Computed density of states near the Fermi level, volume per atom and density of crystals of space group Pm

This memo reports density of states near the Fermi level, volume per atom and density for 12 crystals of space group Pm. All values come from r2SCAN calculations in the unnamed plane-wave code.

```
crystal        DOS within 0.2 eV of the Fermi level (states/eV per atom)  volume per atom (Å³)  density (g/cm³)
Co2Ni2SiGe3                                                        0.278                12.737            7.842
CoNi2PdSi2Ge2                                                      0.281                13.209            7.609
Ni3PtSiGe3                                                         0.313                13.767            9.305
Ni2PdPtSi2Ge2                                                      0.342                14.142            9.105
Ni2Cu3AgSn2                                                        0.410                14.245            9.520
Zr3Hf3C2N2                                                         0.532                14.715            9.718
Hf3Ni4Si                                                           0.522                14.823           11.179
AlCu3Ag3Sn                                                         0.276                15.547            8.811
HfTiNb3Ru5                                                         0.626                15.695           10.690
Nb2PtIrMo4                                                         1.016                15.996           12.417
Ag5PdSn2                                                           0.297                18.238           10.052
GaIn2BSb4                                                          0.077                28.983            5.709
```

In general, where the density of states near the Fermi level is higher, the density is higher too. The trend fails for CoNi2PdSi2Ge2 against AlCu3Ag3Sn: CoNi2PdSi2Ge2 leads in density of states near the Fermi level (0.281 states/eV per atom against 0.276 states/eV per atom), but its density is lower (7.609 g/cm³ against 8.811 g/cm³). Nb2PtIrMo4 has the highest density in the table, at 12.417 g/cm³, and GaIn2BSb4 the lowest, at 5.709 g/cm³. For the 3 crystals that contain hafnium, the density averages 10.529 g/cm³. The rest average 8.930 g/cm³.